Mean nearest-neighbour distance and formation energy of crystals that contain titanium

The table lists the mean nearest-neighbour distance and formation energy of 10 crystals that contain titanium. The values were calculated with MACE-MPA-0 in MACE. The mean atomic mass depends only on the formula. The calculations do not affect it.

\begin{tabular}{lrrr}
\hline
crystal & mean nearest-neighbour distance (Å) & formation energy (eV/atom) & mean atomic mass (u) \\
\hline
HfTi3 (P6\_3/mmc) & 2.914 & 0.0169 & 80.5 \\
TiAl2Cu (P4/mmm) & 2.718 & -0.3774 & 41.3 \\
ZrTiC (R3m) & 2.177 & -0.6149 & 50.4 \\
HfTi2Nb3C5N (Cm) & 2.189 & -0.8821 & 52.3 \\
TiSe2 (rutile) & 2.503 & -0.9687 & 68.6 \\
HfTi3N4 (C2/m) & 2.125 & -1.7759 & 47.3 \\
Ti2Sn3O10 (Cmm2) & 2.001 & -2.3407 & 40.8 \\
Mg2HfTiO6 (Pmm2) & 1.932 & -2.9617 & 37.1 \\
Y2TiAlO6 (P4/mmm) & 2.030 & -3.2216 & 34.9 \\
Ba2Ca2Hf3TiO12 (P-4) & 2.161 & -3.4213 & 56.5 \\
\hline
\end{tabular}

Among these crystals, the mean nearest-neighbour distance is largest for HfTi3 and smallest for Mg2HfTiO6. The values are 2.914 Å and 1.932 Å. Crystals with a higher formation energy mostly have a larger mean nearest-neighbour distance as well. The tendency does not hold for Ti2Sn3O10 and Ba2Ca2Hf3TiO12. The formation energy of Ti2Sn3O10 is higher: −2.3407 eV/atom against −3.4213 eV/atom. But its mean nearest-neighbour distance is smaller: 2.001 Å against 2.161 Å.